The table below lists the elastic constant C13 and density of 9 crystals of space group R-3m that contain silver, all calculated with PBEsol in the unnamed plane-wave code.

| crystal | C13 (GPa) | density (g/cm³) |
|---|---|---|
| Cs3K2AgSb2 | 5 | 4.293 |
| Na3AgO2 | 29 | 2.967 |
| Y4CdAgHg2 | 44 | 8.350 |
| Y4InAgHg2 | 45 | 8.293 |
| InAgSe2 | 59 | 7.296 |
| InAgS2 | 63 | 6.213 |
| AgAu3O2 | 66 | 11.719 |
| NiAg | 102 | 10.204 |
| Ag5Pt3 | 121 | 14.740 |

For elastic constant C13, Ag5Pt3 sits at the upper end of the table with 121 GPa and Cs3K2AgSb2 at the lower end with 5 GPa. The density and the elastic constant C13 move together for most of these crystals, a higher density generally coming with a higher elastic constant C13. The trend is not without exceptions. The density of Y4CdAgHg2 is higher than that of InAgS2, 8.350 g/cm³ compared with 6.213 g/cm³, but the elastic constant C13 of Y4CdAgHg2 is lower: 44 GPa against 63 GPa.

It is worth remembering that such calculations say nothing about whether every one of these crystals can be synthesised. Some are known only as predictions.